# Calculated elastic constant C12, maximum zone-centre phonon frequency without LO shift and minimum optical phonon frequency for crystals that contain aluminium

The table lists the elastic constant C12, maximum zone-centre phonon frequency without LO shift and minimum optical phonon frequency of 17 crystals that contain aluminium, calculated with EAM in LAMMPS. The mean atomic mass column is derived from each formula rather than computed.

| crystal | structure | C12 (GPa) | max. phonon at Γ, no LO shift (cm⁻¹) | mean atomic mass (u) | min. optical phonon at Γ (cm⁻¹) |
|---|---|---|---|---|---|
| Ta2Al5Cu | P4/mmm | 166.59 | 311 | 70.04 | 62.0 |
| Ta2Al5Ag | P4/mmm | 163.96 | 284 | 75.58 | 60.9 |
| AlCoPt | half-Heusler | 152.01 | 269 | 93.67 | 195.5 |
| AlFeCo3Pd3 | P-4m2 | 144.42 | 301 | 72.36 | 108.3 |
| AlPtMo6 | Pm-3 | 143.34 | 332 | 99.72 | 106.1 |
| TiAlCuPt | F-43m | 113.57 | 235 | 83.37 | 120.6 |
| AlCu2Pt | I-4m2 | 111.05 | 304 | 87.29 | 128.6 |
| Al4Pt | I4/m | 108.39 | 297 | 60.60 | 135.4 |
| Al7Co2Ni2Cu4 | P3m1 | 106.92 | 323 | 45.22 | 43.0 |
| Al2NiCuPt | P3m1 | 101.14 | 307 | 74.26 | 37.5 |
| Al2Cu | antifluorite | 83.70 | 322 | 39.17 | 320.6 |
| Al3NiAg | R3m | 81.38 | 290 | 49.50 | 65.2 |
| Al2Cu5Pt | R-3m | 74.67 | 295 | 70.85 | 68.3 |
| Al4Cu | R-3m | 72.06 | 292 | 34.29 | 72.3 |
| Al3Cu4 | R-3m | 65.57 | 290 | 47.88 | 48.1 |
| Al5Co | P4/mmm | 55.45 | 297 | 32.31 | 85.5 |
| Al3Co | R-3m | 55.18 | 363 | 34.97 | 114.4 |

Where the mean atomic mass is higher, the elastic constant C12 is usually higher too. The tendency fails for AlCu2Pt and Ta2Al5Cu. Although AlCu2Pt has the higher mean atomic mass, 87.29 u against 70.04 u, its elastic constant C12 of 111.05 GPa is lower than the 166.59 GPa of Ta2Al5Cu. The comparison of Al2Cu5Pt with Al7Co2Ni2Cu4 gives one more exception. Although Al2Cu5Pt has the higher mean atomic mass (70.85 u against 45.22 u), its elastic constant C12 is lower than that of Al7Co2Ni2Cu4 (74.67 GPa against 106.92 GPa). For Ta2Al5Ag, the mean atomic mass is 75.58 u and the elastic constant C12 163.96 GPa. For Al2NiCuPt, these are 74.26 u and 101.14 GPa, close in the first but not in the second. At 166.59 GPa, the elastic constant C12 of Ta2Al5Cu is the highest in the set, and at 55.18 GPa, that of Al3Co is the lowest.